With VASP 6.6.1, the change in volume per atom and distance to the site's neighbours were computed at the PBEsol level for 11 point defects in crystals that contain indium, which are collected in the following table.

| crystal | crystal structure | defect | change in volume (%) | mean distance to neighbours (Å) |
|---|---|---|---|---|
| Al2GaInN4 | P3m1 | Si-doped, cell of 32 atoms | -0.6 | 1.8030 |
| Al2GaIn3N6 | Cm | Mg-doped, cell of 36 atoms | 1.2 | 2.0965 |
| Al3InSbP3 | Pmm2 | Ge-doped, cell of 32 atoms | -1.3 | 2.3989 |
| InSb | zinc blende | Fe-doped, cell of 32 atoms | -2.3 | 2.5184 |
| GaIn2P3 | P3m1 | Cd-doped, cell of 36 atoms | 0.9 | 2.5566 |
| In5As2P3 | R3m | Ge-doped, cell of 30 atoms | 0.0 | 2.5796 |
| In3SbAs2 | P3m1 | S-doped, cell of 24 atoms | -1.5 | 2.6705 |
| Y2Sc2InN5 | R-3m | 20% Se | 11.9 | 2.6975 |
| InAs | zinc blende | 12.5% Pb | 2.9 | 2.7578 |
| InCuSe2 | I-42d | Ca-doped, cell of 32 atoms | 0.9 | 2.7718 |
| CaIn2 | P6_3/mmc | 25% Ag | -4.3 | 3.1435 |

Within this set of crystals, the change in volume per atom cannot be inferred from the distance to the site's neighbours, since no clear connection between the two is present. When the table is divided into the 3 crystals that contain aluminium and the rest, mean values of the distance to the site's neighbours of 2.0995 Å and 2.7120 Å are found.

The largest distance to the site's neighbours in the table is found for CaIn2 with 25% Ag (3.1435 Å), the smallest for Si-doped Al2GaInN4 (1.8030 Å). Although the distance to the site's neighbours is almost equal for S-doped In3SbAs2 and Y2Sc2InN5 with 20% Se, at 2.6705 Å and 2.6975 Å, the change in volume per atom differs markedly: -1.5 % for S-doped In3SbAs2 against 11.9 % for Y2Sc2InN5 with 20% Se.